This table gathers calculated values of the band gap, mean nearest-neighbour distance and density for 10 crystals that contain oxygen. All of them come from r2SCAN calculations run in the unnamed plane-wave code.

```
crystal           structure  band gap (eV)  mean nearest-neighbour distance (Å)  density (g/cm³)
LaAgSO                 P3m1          0.333                               2.4174            5.527
Ba2MnMoO6            I4/mmm          0.257                               2.1448            6.322
TiNbPb2O6            P4/mmm          0.000                               2.1395            8.443
Sr2NbGaO6             Fm-3m          3.812                               2.1351            5.861
Ca2TiSnO6            P4/mmm          2.303                               2.0973            4.658
LaAlO3     cubic perovskite          4.018                               2.0503            6.540
AgHgAsO3                 Cc          1.894                               1.9218            7.906
TiWO5                  I4mm          1.081                               1.8420            4.277
Al2PbO4                Ama2          4.480                               1.8302            5.424
LiAlO2             P4_12_12          5.498                               1.8010            2.634
```

Looking at the band gap column, LiAlO2 stands at the top with 5.498 eV, whereas TiNbPb2O6, at 0.000 eV, has the smallest band gap of the table. As a broad tendency, the crystals with a larger mean nearest-neighbour distance are the ones with a smaller band gap, though not in every case.

The tendency does not hold for Sr2NbGaO6 and TiWO5. Here the crystal with the larger mean nearest-neighbour distance is Sr2NbGaO6 (2.1351 Å against 1.8420 Å), but the band gap of Sr2NbGaO6 (3.812 eV) is larger than that of TiWO5 (1.081 eV). For the 3 entries that contain aluminium, the band gap averages 4.665 eV, compared with 1.383 eV for all other entries. With mean nearest-neighbour distance values of 1.8420 Å and 1.8302 Å, TiWO5 and Al2PbO4 are close in this respect, but their band gap values of 1.081 eV and 4.480 eV set them clearly apart.